Change in volume per atom, maximum gap near the Fermi level and distance to the site's neighbours of zinc-doped crystals that contain phosphorus

For each of 12 zinc-doped crystals that contain phosphorus, the change in volume per atom, maximum gap near the Fermi level and distance to the site's neighbours were calculated using PBEsol as implemented in VASP, and the results are collected in the following table.

| crystal | crystal structure | defect | change in volume (%) | max. gap near the Fermi level (eV) | mean distance to neighbours (Å) |
|---|---|---|---|---|---|
| Al2AsP | R3m | Zn-doped, −1% biaxial strain in the (0001) plane, cell of 28 atoms | 0.45 | 1.06 | 2.399 |
| AlIn3P4 | P-42m | Zn-doped, −2.4% biaxial strain in the (001) plane, cell of 32 atoms | −0.13 | 1.15 | 2.358 |
| Al6As5P | Cm | Zn-doped, cell of 36 atoms | −0.20 | 1.30 | 2.426 |
| AlGa2P3 | P3m1 | Zn-doped, cell of 48 atoms | −0.22 | 1.39 | 2.346 |
| Al2Ga2As3P | Pm | Zn-doped, cell of 32 atoms | −0.30 | 1.10 | 2.408 |
| AlGa2As2P | I-4m2 | Zn-doped, cell of 30 atoms | −0.32 | 1.20 | 2.416 |
| GaIn2P3 | P3m1 | Zn-doped, cell of 36 atoms | −0.33 | 0.51 | 2.408 |
| GaB4P2N3 | R3m | Zn-doped, cell of 40 atoms | −0.34 | 0.23 | 1.926 |
| Ga3As2P | P6_3mc | Zn-doped, cell of 36 atoms | −0.36 | 0.64 | 2.410 |
| Al3Ga2P4N | Cm | Zn-doped, cell of 30 atoms | −0.38 | 0.80 | 2.315 |
| Ga4In2As5P | Pmm2 | Zn-doped, cell of 24 atoms | −0.41 | 0.22 | 2.413 |
| InP | I-4m2 | Zn-doped, +2% biaxial strain in the (001) plane, cell of 32 atoms | −1.31 | 0.39 | 2.397 |

The values of maximum gap near the Fermi level span the interval between 0.22 eV, for Zn-doped Ga4In2As5P, and 1.39 eV, for Zn-doped AlGa2P3. As a rule, though not in every case, the change in volume per atom is larger for crystals whose maximum gap near the Fermi level is larger. A comparison of Zn-doped AlGa2P3 and Zn-doped Al2AsP runs against this tendency. Zn-doped AlGa2P3 has the larger maximum gap near the Fermi level of the two (1.39 eV against 1.06 eV), while its change in volume per atom (−0.22 %) is smaller than that of Zn-doped Al2AsP (0.45 %). The same departure from the trend is seen for Zn-doped Al3Ga2P4N and Zn-doped GaIn2P3: the maximum gap near the Fermi level is larger for Zn-doped Al3Ga2P4N (0.80 eV) than for Zn-doped GaIn2P3 (0.51 eV), but the change in volume per atom of Zn-doped Al3Ga2P4N (−0.38 %) is smaller than that of Zn-doped GaIn2P3 (−0.33 %). The mean maximum gap near the Fermi level is 1.14 eV for the 7 crystals that contain aluminium and 0.40 eV for those that do not.